# Formation energy and volume per atom across crystals of space group C2/m

We ran PW91 calculations in SIESTA on 15 crystals of space group C2/m, and what you see in the table are the resulting formation energy and volume per atom. Keep in mind that the mean atomic mass comes from the formula, not from the calculations.

<table>
<tr><th>crystal</th><th>formation energy (eV/atom)</th><th>mean atomic mass (u)</th><th>volume per atom (Å³)</th></tr>
<tr><td>Ta2I</td><td>0.48</td><td>162.93</td><td>21.858</td></tr>
<tr><td>Ta2Br</td><td>0.13</td><td>147.27</td><td>19.654</td></tr>
<tr><td>Cu3AuSn4</td><td>−0.01</td><td>107.81</td><td>20.410</td></tr>
<tr><td>Ta2Cl</td><td>−0.09</td><td>132.45</td><td>18.233</td></tr>
<tr><td>Cd2Au3</td><td>−0.16</td><td>163.15</td><td>19.030</td></tr>
<tr><td>Sn8Se5S3</td><td>−0.50</td><td>90.04</td><td>27.282</td></tr>
<tr><td>ZrNb5C6</td><td>−0.70</td><td>52.32</td><td>11.588</td></tr>
<tr><td>ZrTa5C6</td><td>−0.76</td><td>89.00</td><td>11.486</td></tr>
<tr><td>AlRuSb2O6</td><td>−1.34</td><td>46.76</td><td>12.114</td></tr>
<tr><td>ZrHfV4N6</td><td>−1.44</td><td>46.46</td><td>10.061</td></tr>
<tr><td>ZrHfNb4N6</td><td>−1.50</td><td>60.45</td><td>11.348</td></tr>
<tr><td>In2Si2O7</td><td>−2.34</td><td>36.16</td><td>12.443</td></tr>
<tr><td>Y4NbBi2SbO14</td><td>−2.62</td><td>55.10</td><td>14.256</td></tr>
<tr><td>Sc2Si2O7</td><td>−3.34</td><td>23.46</td><td>11.743</td></tr>
<tr><td>Lu2O3</td><td>−3.62</td><td>79.59</td><td>13.211</td></tr>
</table>

A crystal with a higher mean atomic mass here usually also has a larger volume per atom, though it isn't a strict rule. Against the trend, ZrHfNb4N6 has a higher mean atomic mass than In2Si2O7, 60.45 u against 36.16 u, and a volume per atom that is smaller, 11.348 Å³ against 12.443 Å³. So two crystals can match in mean atomic mass and still differ in volume per atom: Sn8Se5S3 and ZrTa5C6 have 90.04 u and 89.00 u, but 27.282 Å³ and 11.486 Å³.